The rows hold 13 elemental crystals. Their Young's modulus and bulk modulus are calculated values, obtained with EAM in LAMMPS 22 Jul 2025.

```
crystal        Young's modulus (GPa)  bulk modulus (GPa)
W (Pm-3n)                        202                 175
Au (P6_3/mmc)                     79                 166
Zr (fcc)                          75                  91
Pt (R-3m)                         95                 278
Au (I4/mmm)                       63                 156
Ti (P6/mmm)                       88                 107
Ru (fcc)                         516                 326
Ni (I4/mmm)                      222                 180
Zr (hcp)                          84                  97
Ti (bcc)                          84                 113
Mo (bcc)                         320                 261
Mg (bcc)                          52                  57
Re (fcc)                         423                 372
```

At the top for Young's modulus stands Ru, with 516 GPa. At the bottom stands Mg, with 52 GPa. Where the Young's modulus is higher, the bulk modulus is mostly higher too. Ti (P6/mmm) and Au (P6_3/mmc) go against this. Ti (P6/mmm) has the higher Young's modulus (88 GPa against 79 GPa) but the lower bulk modulus (107 GPa against 166 GPa).